# Computed band gaps for a set of crystals that contain oxygen

Calculations with LDA (VWN) in FLEUR provide the band gaps of 13 crystals that contain oxygen, which are set out in the table below. The crystal structures used in these calculations had previously been relaxed with HSE06. The mean atomic mass requires no calculation, since it is fixed by the chemical formula alone.

\begin{tabular}{lrr}
\hline
crystal & mean atomic mass (u) & band gap (eV) \\
\hline
Ca2AlRuO6 (Fm-3m) & 30 & 0.0 \\
Ba2AlRuO6 (Fm-3m) & 50 & 0.0 \\
WO3 (P4/nmm) & 58 & 0.5 \\
Bi2SO2 (Pnnm) & 96 & 0.8 \\
SnO2 (rutile) & 50 & 1.0 \\
AlGaCu2O4 (P2/m) & 36 & 1.5 \\
Ca2HfTiO6 (P4/mmm) & 40 & 1.7 \\
SrCu2O2 (I4\_1/amd) & 49 & 1.8 \\
Ba2HfTiO6 (P4/mmm) & 60 & 1.8 \\
Sr2HfTiO6 (P4/mmm) & 50 & 1.8 \\
Rb2Li2Br2O (I4/mmm) & 52 & 1.8 \\
BaO (NiAs type) & 77 & 2.4 \\
Sr2TaAlO6 (Fm-3m) & 48 & 3.6 \\
\hline
\end{tabular}

In this table, the mean atomic mass and the band gap do not appear to be related in any clear way. Taken as a group, the 3 crystals that contain strontium show a mean band gap of 2.4 eV, compared with 1.1 eV for the others.